For this exercise, 14 crystals of three elements were calculated with AM05 in SIESTA 5.4.2, and the table gives their band gap, density of states near the Fermi level and density.

```
crystal            band gap (eV)  DOS within 0.2 eV of the Fermi level (states/eV per atom)  density (g/cm³)
TiMo3N2 (Imm2)              0.00                                                       0.39            8.620
TiWN (Cm)                   0.00                                                       0.37           11.459
W4BS (I-4m2)                0.00                                                       0.61           15.411
Cs2MoBr6 (Fm-3m)            0.00                                                       0.67            4.642
Ga3As2N (P3m1)              0.00                                                       0.10            5.378
TiNbC (P3m1)                0.00                                                       0.97            6.376
InBSb2 (Cm)                 0.00                                                       0.40            7.081
Ta2GaC (P6_3/mmc)           0.00                                                       0.37           13.171
V4Ge5Sn (I-4)               0.00                                                       0.92            6.346
WMoN2 (P6_3/mmc)            0.00                                                       0.34           12.904
LiCu2Ge (Heusler)           0.00                                                       0.23            7.019
SrZn2Sb2 (P-3m1)            0.00                                                       0.03            5.724
CaSnBi2 (P4/mmm)            0.00                                                       0.54            8.175
ZrCuSi2 (P4/nmm)            0.00                                                       0.40            5.807
```

Knowing the density of states near the Fermi level of a crystal here tells us little about its density. In this set, no crystal has a density above that of W4BS (15.411 g/cm³), and none has one below that of Cs2MoBr6 (4.642 g/cm³). Averaged over the 3 crystals that contain tungsten, the density is 13.258 g/cm³, against 7.122 g/cm³ for the remaining crystals.